**Crystals of space group Cmmm that contain nitrogen: minimum optical phonon frequency and lattice parameter c**

The table below holds the minimum optical phonon frequency and lattice parameter c for 7 crystals of space group Cmmm that contain nitrogen. All values are computed with PBEsol in VASP 6.6.1.

| crystal | min. optical phonon at Γ (cm⁻¹) | c (Å) |
|---|---|---|
| InAlN2 | -128 | 4.423 |
| YSc2GaN4 | 59 | 3.186 |
| YAlIn2N4 | 92 | 3.262 |
| YSc2InN4 | 120 | 3.280 |
| YSc2AlN4 | 126 | 3.166 |
| Sc3AlN4 | 176 | 3.099 |
| ZrTi2N | 177 | 3.036 |

In this table ZrTi2N reaches the highest minimum optical phonon frequency, 177 cm⁻¹, while InAlN2 has the lowest minimum optical phonon frequency, -128 cm⁻¹. As a rule, the lattice parameter c is smaller where the minimum optical phonon frequency is higher, though not in every case.

Against this tendency, the lattice parameter c of YSc2InN4 (3.280 Å) is larger than that of YSc2GaN4 (3.186 Å), although YSc2InN4 has a higher minimum optical phonon frequency (120 cm⁻¹ against 59 cm⁻¹). I find no steady trend in the minimum optical phonon frequency along YSc2AlN4 126 cm⁻¹, YSc2GaN4 59 cm⁻¹, YSc2InN4 120 cm⁻¹, where a single element moves down a group. For the 3 crystals that contain indium, the minimum optical phonon frequency averages 28 cm⁻¹, against 134 cm⁻¹ for the remaining ones.

If a phonon frequency below is negative, read it as imaginary. The structure is then not stable in this form.